## Calculated distance to the site's neighbours and change in volume per atom for point defects in crystals that contain ruthenium

The unnamed code was used with r2SCAN to calculate distance to the site's neighbours and change in volume per atom. The calculations cover 11 point defects in crystals that contain ruthenium. The table below gives the results.

```
crystal	crystal structure	defect	mean distance to neighbours (Å)	change in volume (%)
ThRu2B2	Fddd	25% Fe	2.00	-3.7
CaRu4Sn6	I-42m	Al-doped, cell of 33 atoms	2.64	-0.9
RuP4	P-1	Co-doped, cell of 30 atoms	2.34	-0.8
Al4NiRu3	Im-3m	Co-doped, cell of 32 atoms	2.53	-0.1
ThRu2	I4_1/amd	Pt-doped, +1% biaxial strain in the (001) plane, cell of 24 atoms	2.74	0.3
PtRu2	Immm	Pd-doped, cell of 27 atoms	2.74	0.3
RuWSi	P-62m	Ge-doped, cell of 27 atoms	2.39	0.6
AlRu	CsCl type	Au-doped, cell of 32 atoms	2.62	1.2
TiAlRu2	P4/mmm	12.5% Ag	2.72	1.8
TiRuO4	Cmmm	12.5% N	1.93	2.8
RuPSe	P2_1/c	12.5% Te	2.54	3.5
```

In this table, the distance to the site's neighbours and the change in volume per atom show no clear relation. The change in volume per atom ranges from −3.7 % for ThRu2B2 with 25% Fe to 3.5 % for RuPSe with 12.5% Te.